# The gap between filled and empty levels and change in volume per atom of phosphorus-doped crystals that contain carbon

This table collects calculated gap between filled and empty levels and change in volume per atom for 11 phosphorus-doped crystals that contain carbon. The calculations were carried out in the unnamed code with PBEsol.

| crystal | crystal structure | defect | gap between filled and empty levels (eV) | change in volume (%) |
|---|---|---|---|---|
| AgBC4N4 | P-43m | P-doped, cell of 40 atoms | 3.506 | 2.1 |
| CuBC4N4 | P-43m | P-doped, cell of 40 atoms | 2.757 | 2.6 |
| KCSN | Pbcm | P-doped, cell of 32 atoms | 2.659 | 4.2 |
| BC2N | P222_1 | P-doped, −0.8% biaxial strain in the (010) plane, cell of 32 atoms | 1.294 | 2.2 |
| KSrCO3F | P-6m2 | P-doped, cell of 42 atoms | 0.659 | 4.3 |
| LiC2O2 | C2/m | P-doped, cell of 50 atoms | 0.593 | 3.4 |
| SiC | C2/m | P-doped, cell of 72 atoms | 0.000 | −0.4 |
| K2PtC2 | P-3m1 | P-doped, cell of 30 atoms | 0.000 | 3.9 |
| LaCO | C2/m | P-doped, cell of 24 atoms | 0.000 | 2.2 |
| Al6C3N2 | R-3m | P-doped, cell of 44 atoms | 0.000 | 2.7 |
| NiCN2 | Cmcm | P-doped, cell of 32 atoms | 0.000 | 3.2 |

No clear trend links the change in volume per atom to the gap between filled and empty levels in this set of results.